**Table: ionisation energy and band gap for sheets that contain antimony**

We ran PBEsol calculations in Quantum ESPRESSO 7.5 on 12 sheets that contain antimony and collected their ionisation energy and band gap in the table below.

```
crystal        ionisation energy (eV)  band gap (eV)
HgSbS3                          6.178          1.228
ScInSb4Se8Br2                   5.468          1.186
BiSb3Te4Se2                     5.091          0.652
Sb2O3                           5.679          2.894
HgSbSe3                         5.518          0.551
Bi4Sb2S9                        5.948          0.642
Bi4Sb2Se9                       5.602          0.540
BiSb3Se2S4                      5.876          0.682
Bi3SbTe6                        5.271          0.836
InSb2Se4Br                      5.618          1.181
ScSb2Se4Br                      5.231          0.930
BiSb3S6                         5.832          0.664
```

The highest ionisation energy belongs to HgSbS3, with 6.178 eV, and the lowest ionisation energy to BiSb3Te4Se2, with 5.091 eV. We see no clear connection between the band gap and the ionisation energy in these crystals. The mean ionisation energy is 5.958 eV among the 4 crystals that contain sulfur and 5.435 eV among the rest.